Computed shear modulus, bulk modulus, minimum direct gap and density in crystals that contain oxygen

We calculated the shear modulus, bulk modulus, minimum direct gap and density of 6 crystals that contain oxygen with PBE+U+D3(BJ) in the unnamed code and give the results in the table.

```
crystal    structure  shear modulus (GPa)  bulk modulus (GPa)  minimum direct gap (eV)  density (g/cm³)
Mg5ZnO6       P4/mmm                  118                 162                     3.72              4.2
GaInCu2O4      P-3m1                   37                 131                     1.59              6.2
Cu3AgO2         R-3m                    8                  82                     0.29              6.4
ScInCu2O4      P-3m1                   37                 129                     1.93              5.4
AgAu3O2         R-3m                    8                  72                     1.10             11.4
AlInCu2O4      P-3m1                   41                 138                     1.90              5.8
```

The density ranges from 4.2 g/cm³ for Mg5ZnO6 up to 11.4 g/cm³ for AgAu3O2. In most cases a crystal whose density is higher than another's has a minimum direct gap that is smaller. This does not hold for AgAu3O2 against Cu3AgO2. With 11.4 g/cm³ its density is higher than the 6.4 g/cm³ of Cu3AgO2, but its minimum direct gap is larger: 1.10 eV compared with 0.29 eV.